Crystals of space group P3m1 that contain nitrogen and their calculated Fermi velocity, density of states near the Fermi level and lattice parameter a

The table summarizes the Fermi velocity, density of states near the Fermi level and lattice parameter a computed for 12 crystals of space group P3m1 that contain nitrogen, using the PBE+D3(BJ) method as implemented in VASP 6.6.1. Unlike the other quantities, the mean atomic mass is fixed by the chemical formula and requires no calculation.

| crystal | mean Fermi velocity (×10⁵ m/s) | DOS within 0.2 eV of the Fermi level (states/eV per atom) | mean atomic mass (u) | a (Å) |
|---|---|---|---|---|
| NbBrN | 2.129 | 1.088 | 62 | 3.2778 |
| TaNF | 2.192 | 0.846 | 71 | 3.1675 |
| CuBiNF | 4.075 | 0.627 | 76 | 3.2655 |
| AgBiNF | 4.860 | 0.507 | 87 | 3.5098 |
| InAgNF | 3.575 | 0.480 | 64 | 3.6910 |
| AlAgNF | 3.163 | 0.470 | 42 | 3.5123 |
| AuBiNF | 5.790 | 0.426 | 110 | 3.5216 |
| SbAsPN | 5.275 | 0.318 | 60 | 3.5666 |
| YAgNF | 2.591 | 0.280 | 57 | 4.0286 |
| InPN2 | 4.839 | 0.217 | 43 | 2.9851 |
| InBiNF | 10.471 | 0.177 | 89 | 3.5133 |
| AlSbPN | 5.403 | 0.169 | 48 | 3.3044 |

Crystals with a higher density of states near the Fermi level tend to show a lower Fermi velocity. One counterexample is found in AgBiNF, whose density of states near the Fermi level is higher than that of YAgNF (0.507 states/eV per atom against 0.280 states/eV per atom) while its Fermi velocity is higher (4.860 ×10⁵ m/s against 2.591 ×10⁵ m/s). With 1.088 states/eV per atom, the density of states near the Fermi level of NbBrN is the highest in the set. The lowest density of states near the Fermi level, 0.169 states/eV per atom, is calculated for AlSbPN. The series CuBiNF 0.627 states/eV per atom, AgBiNF 0.507 states/eV per atom, AuBiNF 0.426 states/eV per atom shows the density of states near the Fermi level falling at each step as one element is replaced by the next heavier member of its group.